For 7 crystals with the bcc structure, the Fermi velocity and density of states near the Fermi level were calculated with LDA in FLEUR, and the table gathers the results.

| crystal | mean Fermi velocity (×10⁵ m/s) | DOS within 0.2 eV of the Fermi level (states/eV per atom) |
|---|---|---|
| Ta | 6.29 | 1.294 |
| Mo | 8.03 | 0.623 |
| Ti | 3.29 | 1.992 |
| Ni | 2.88 | 1.856 |
| Mn | 3.33 | 2.037 |
| Co | 2.98 | 1.537 |
| Nb | 5.79 | 1.466 |

Where the Fermi velocity is higher, the density of states near the Fermi level is usually lower. One pair that goes against it is Mn and Ni. Although Mn has the higher Fermi velocity, 3.33 ×10⁵ m/s compared with 2.88 ×10⁵ m/s, its density of states near the Fermi level of 2.037 states/eV per atom is higher than the 1.856 states/eV per atom of Ni.